Effective hole mass, maximum zone-centre phonon frequency without LO shift and formation energy for crystals that contain tellurium

Using PBE+D3 as implemented in SIESTA 5.4.2, the effective hole mass, maximum zone-centre phonon frequency without LO shift and formation energy were calculated for 10 crystals that contain tellurium. The results are shown below. Unlike the other columns, the mean atomic mass comes straight from the formula and not from the calculations. It is worth remembering that calculations like these do not show which of the crystals can be made. Some exist only on paper.

\begin{tabular}{lrrrr}
\hline
crystal & hole mass (mₑ) & max. phonon at Γ, no LO shift (cm⁻¹) & mean atomic mass (u) & formation energy (eV/atom) \\
\hline
Cd2PbTe3 (P3m1) & 0.57 & 154 & 135.80 & -0.294 \\
MgZn2HgTe4 (P-4m2) & 0.21 & 294 & 108.26 & -0.392 \\
InAgTeS (I2\_12\_12\_1) & 0.16 & 287 & 95.59 & -0.369 \\
Zn2TeSe (P3m1) & 0.22 & 213 & 84.33 & -0.401 \\
Mg4TeSe3 (P-43m) & 0.50 & 329 & 57.72 & -1.170 \\
Zn4TeSe3 (P-43m) & 0.23 & 217 & 78.25 & -0.532 \\
MgHgTeSe (R3m) & 0.15 & 258 & 107.87 & -0.664 \\
Ga4TeSeS2 (P3m1) & 0.26 & 321 & 68.70 & -0.587 \\
ZnPbTe2 (P3m1) & 0.46 & 191 & 131.94 & -0.219 \\
Li2Ag2TeSe (P4mm) & 0.34 & 310 & 72.70 & -0.591 \\
\hline
\end{tabular}

The maximum zone-centre phonon frequency without LO shift ranges from 154 cm⁻¹ for Cd2PbTe3 up to 329 cm⁻¹ for Mg4TeSe3. On the whole, the maximum zone-centre phonon frequency without LO shift decreases as the mean atomic mass increases. Not every pair follows this. Although MgZn2HgTe4 has a higher mean atomic mass than Zn2TeSe (108.26 u against 84.33 u), its maximum zone-centre phonon frequency without LO shift is higher (294 cm⁻¹ against 213 cm⁻¹). Splitting the table helps: the 3 crystals that contain magnesium average 294 cm⁻¹ in maximum zone-centre phonon frequency without LO shift, while the others average 242 cm⁻¹.